## Mean nearest-neighbour distance and Fermi velocity for crystals that contain tin

7 crystals that contain tin are listed below with their mean nearest-neighbour distance and Fermi velocity. All values were calculated with AM05 in SIESTA.

| crystal | mean nearest-neighbour distance (Å) | mean Fermi velocity (×10⁵ m/s) |
|---|---|---|
| YSn3 (Cu3Au type) | 3.29 | 7.43 |
| AgSn3 (P-3m1) | 3.07 | 9.69 |
| SnPbBiAs (R3m) | 2.87 | 6.74 |
| CuAu2Sn (Heusler) | 2.83 | 9.54 |
| FeRu2Sn (Heusler) | 2.67 | 3.30 |
| MnNi2Sn (Heusler) | 2.59 | 4.36 |
| GeSn2C (P3m1) | 2.34 | 3.92 |

FeRu2Sn sits at the bottom in Fermi velocity with 3.30 ×10⁵ m/s. AgSn3 sits at the top with 9.69 ×10⁵ m/s. Where the mean nearest-neighbour distance is larger, the Fermi velocity is usually higher too. YSn3 runs against this: its mean nearest-neighbour distance is larger than that of AgSn3 (3.29 Å against 3.07 Å), yet its Fermi velocity is lower (7.43 ×10⁵ m/s against 9.69 ×10⁵ m/s).